# Crystals that contain palladium: calculated maximum atomic spin moment and density of states near the Fermi level

This table records the calculated maximum atomic spin moment and density of states near the Fermi level for 6 crystals that contain palladium. All calculations were done with vdW-DF-C09 in SIESTA. Structural relaxation had been carried out earlier with PBE, and the relaxed structures were used as given.

```
crystal      structure  max. spin moment of an atom (μB)  DOS within 0.2 eV of the Fermi level (states/eV per atom)
Fe5Co2Ni2Pd     P4/mmm                             2.911                                                        1.1
CoPdPt            I4mm                             1.968                                                        1.0
CoNiPd            I4mm                             1.816                                                        1.1
Co6Pd             C2/m                             1.708                                                        1.1
VPdSi            P-62m                             1.088                                                        0.8
Ni5Pd3          I4/mmm                             0.792                                                        1.7
```

The largest maximum atomic spin moment in the table was found for Fe5Co2Ni2Pd (2.911 μB), the smallest maximum atomic spin moment for Ni5Pd3 (0.792 μB). The density of states near the Fermi level did not follow the maximum atomic spin moment in any clear way across these crystals.